**Band gaps of crystals that contain lead**

AM05 calculations in Quantum ESPRESSO supplied the band gaps of the 17 crystals that contain lead in the following table. Geometries were taken from a prior relaxation with PBEsol. Unlike the other quantities, the mean atomic mass requires no calculation beyond the formula.

```
crystal             band gap (eV)  mean atomic mass (u)
PbClF (P4/nmm)              3.421                  87.2
HfPbO3 (Amm2)               2.605                  86.7
ZrHfPb2O6 (P4/mmm)          2.391                  78.0
BaTi2PbO6 (Amm2)            2.253                  53.6
MgPbO2 (P4/nmm)             1.847                  65.9
SnPbO3 (P4mm)               1.156                  74.8
ZnPbSeS (P3m1)              0.765                  95.9
TiFe2PbO6 (R3)              0.746                  46.3
Pb5Se4S (R3m)               0.631                 138.4
Cd2Pb3SeS4 (R3m)            0.546                 105.4
SnPb4Te4Se (R3m)            0.376                 153.7
Pb3SeS2 (P-3m1)             0.220                 127.4
Fe2RuPb (Heusler)           0.000                 105.0
Ge4PbS5 (I4/mmm)            0.000                  65.8
SiGePb2O8 (P3m1)            0.000                  53.6
TaFePb2O6 (P4/mmm)          0.000                  74.7
Ge7Pb3 (R3m)                0.000                 113.0
```

Between mean atomic mass and band gap the table reveals no consistent trend.